The 6 crystals of the NiAs type in the table are listed with their band gap and lattice parameter a. These were obtained from calculations with PBEsol in the unnamed plane-wave code. The column of mean atomic mass is derived from the formula and is not a result of the calculations.

```
crystal  band gap (eV)  a (Å)  mean atomic mass (u)
TlF                1.9  3.752                   112
BaO                2.2  3.772                    77
NiSb               0.0  3.917                    90
NiBi               0.0  4.107                   134
BiRh               0.0  4.111                   156
TlCl               1.8  4.347                   120
```

In most cases, a crystal whose mean atomic mass is higher also has a larger lattice parameter a. An exception: TlF, with a higher mean atomic mass than BaO (112 u against 77 u), has a lattice parameter a of 3.752 Å, which is smaller than the 3.772 Å of BaO. Highest value of lattice parameter a: TlCl, 4.347 Å. Lowest value: TlF, 3.752 Å.